The values of shear modulus, longitudinal speed of sound and volume per atom shown here for 17 crystals of three elements were obtained from calculations with PET-OMat-S, run in UPET.

```
crystal,shear modulus (GPa),longitudinal speed of sound (km/s),volume per atom (Å³)
Ga2InSb3 (Imm2),23.51,3.7,32.059
CaLaIn2 (I4/mmm),21.92,3.5,30.004
InPtSn (P4/mmm),21.66,3.4,22.928
CaZrAl8 (C2/m),31.09,6.0,19.284
TaNb2W3 (C2/m),66.70,4.6,17.131
NbSiAs (P4/nmm),94.77,6.5,16.431
Si3GeC2 (Cc),113.01,8.9,13.430
FeNi2Pt2 (Imm2),76.87,4.5,13.158
Zr7HfC8 (C2/m),156.68,7.7,12.989
Al2Co2Cu (R3m),55.88,5.8,12.829
TiNi4W (F-43m),95.72,5.7,12.344
KVH3 (cubic perovskite),33.78,6.0,12.076
AlCo2Cu (P3m1),63.88,5.7,11.991
Nb3CN2 (Amm2),148.02,8.0,11.932
HfNbN2 (P4/mmm),110.49,6.2,11.342
Fe5CoNi4 (C2/m),72.32,5.5,11.216
HfCrN2 (Pmm2),157.36,6.4,9.989
```

In most pairs of crystals, the one with the higher longitudinal speed of sound also has the higher shear modulus. The comparison of CaZrAl8 with FeNi2Pt2 runs against the tendency: the longitudinal speed of sound of CaZrAl8 is higher (6.0 km/s against 4.5 km/s), whereas its shear modulus is lower (31.09 GPa against 76.87 GPa). Separating the table into crystals that contain hafnium and those that do not gives mean shear moduli of 141.51 GPa for the 3 in the first group and 65.65 GPa for the rest. Of all the entries, HfCrN2 reaches the highest shear modulus and InPtSn the lowest, with 157.36 GPa and 21.66 GPa respectively.